This table covers 9 sheets that contain tellurium. For each of them it gives the band gap and layer spacing. The values come from r2SCAN+D3(BJ) calculations run in the unnamed plane-wave code.

```
crystal                  form  band gap (eV)  layer spacing (Å)
TaTeS                2 layers            0.0               6.58
CuTe                 2 layers            0.0               7.04
GeBiTe3              4 layers            0.8               7.29
ZrTe5                2 layers            0.0               7.42
Ga2TeSe              4 layers            0.7               8.28
GaInTeSe             3 layers            1.0               8.47
As2Te2S   parallel, Te over S            1.0               9.69
Bi2TeSe2             3 layers            1.1               9.95
ThTe3                2 layers            0.9              10.43
```

Sorted by layer spacing, the table starts with TaTeS at 6.58 Å. It ends with ThTe3 at 10.43 Å. Crystals with a larger layer spacing mostly have a larger band gap as well.

Compare ThTe3 with GaInTeSe. ThTe3 has the larger layer spacing of the two, 10.43 Å against 8.47 Å. Its band gap is still smaller, 0.9 eV against 1.0 eV. This pair is an exception. A similar layer spacing does not imply a similar band gap. GeBiTe3 has 7.29 Å and ZrTe5 has 7.42 Å. The band gaps are 0.8 eV and 0.0 eV.